Calculated electron affinity and minimum direct gap of films that contain aluminium

This report covers 13 films that contain aluminium. For each of them I calculated the electron affinity and minimum direct gap with PBE+D3 in SIESTA 5.4.2, and the table gives the values. All structures were relaxed beforehand with PBE, and I kept them fixed for the calculations reported here.

```
crystal,crystal structure,film,electron affinity (eV),minimum direct gap (eV)
Al2GaP3(100),I-4m2,5.8 Å,4.930,0.606
AlInAs2(11-20),R3m,6.3 Å,4.577,0.613
AlIn4As4P(11-20),R3m,6.4 Å,4.407,0.775
AlInCdO4(11-20),R3m,5.0 Å,4.662,0.902
Al2InN3(11-20),P3m1,6.5 Å,3.985,1.280
Al2AsP(11-20),P3m1,5.9 Å,4.340,1.397
Al2Ga2InSb5(11-20),R3m,4.5 Å,3.547,1.458
Al5As4P(11-20),R3m,8.0 Å,4.111,1.471
Al4BiSbAs2(11-20),R3m,4.3 Å,3.360,1.817
GaAlN2(010),Cm,7.9 Å,3.474,2.147
CaLaAlO4(100),I4mm,5.6 Å,1.447,2.381
AlN(11-20),wurtzite,6.3 Å,2.948,2.840
Al2O3(10-11),R-3c,6.0 Å,3.451,4.776
```

I find the largest electron affinity for Al2GaP3(100), at 4.930 eV, and the smallest electron affinity for CaLaAlO4(100), at 1.447 eV. I see a general tendency for a larger electron affinity to go with a smaller minimum direct gap. I note an exception in Al2O3(10-11) compared with CaLaAlO4(100): its electron affinity is larger (3.451 eV versus 1.447 eV), while its minimum direct gap is larger (4.776 eV versus 2.381 eV).